Calculated volume per atom and density of crystals that contain phosphorus

This table holds calculated values of the volume per atom and density for 13 crystals that contain phosphorus. All calculations used PBE and were run in GPAW.

```json
[
  {"crystal": "Sr2SnSbP2 (P4mm)", "volume per atom (Å³)": 29.1, "density (g/cm³)": 4.54},
  {"crystal": "Cs4SnPI3 (P-6m2)", "volume per atom (Å³)": 58.8, "density (g/cm³)": 3.33},
  {"crystal": "CaFe2P2 (I4/mmm)", "volume per atom (Å³)": 14.6, "density (g/cm³)": 4.85},
  {"crystal": "AlIn3B2As4P2 (C2)", "volume per atom (Å³)": 21.7, "density (g/cm³)": 4.80},
  {"crystal": "V5P4Br4 (Cm)", "volume per atom (Å³)": 19.0, "density (g/cm³)": 4.70},
  {"crystal": "CaCuP (P6_3/mmc)", "volume per atom (Å³)": 18.8, "density (g/cm³)": 3.97},
  {"crystal": "Ba3ZnP2O (P4/mmm)", "volume per atom (Å³)": 31.8, "density (g/cm³)": 4.14},
  {"crystal": "NbP (I4_1md)", "volume per atom (Å³)": 16.0, "density (g/cm³)": 6.44},
  {"crystal": "TaWMo2P4 (Cm)", "volume per atom (Å³)": 14.9, "density (g/cm³)": 9.46},
  {"crystal": "Ta2AsP (Pc)", "volume per atom (Å³)": 16.8, "density (g/cm³)": 11.58},
  {"crystal": "B2SbP (P3m1)", "volume per atom (Å³)": 14.9, "density (g/cm³)": 4.86},
  {"crystal": "TaNbP2 (Pmm2)", "volume per atom (Å³)": 16.0, "density (g/cm³)": 8.72},
  {"crystal": "Y2ZnP2Br2 (R3m)", "volume per atom (Å³)": 28.1, "density (g/cm³)": 3.93}
]
```

The highest density belongs to Ta2AsP, at 11.58 g/cm³. The lowest belongs to Cs4SnPI3, at 3.33 g/cm³. As a rule, the density tends to be lower where the volume per atom is larger. Compare Ta2AsP and CaFe2P2: Ta2AsP has a larger volume per atom, 16.8 Å³ against 14.6 Å³, and still its density of 11.58 g/cm³ is higher than the 4.85 g/cm³ of CaFe2P2. Ta2AsP ends up denser than CaFe2P2 despite its larger volume per atom. Its atoms weigh 116.9 u on average, against 42.7 u for CaFe2P2, and because density is mean atomic mass over volume per atom, that difference in mass decides the comparison. If we take only the 3 crystals that contain tantalum, the mean density is 9.92 g/cm³, compared with 4.56 g/cm³ for the remaining ones.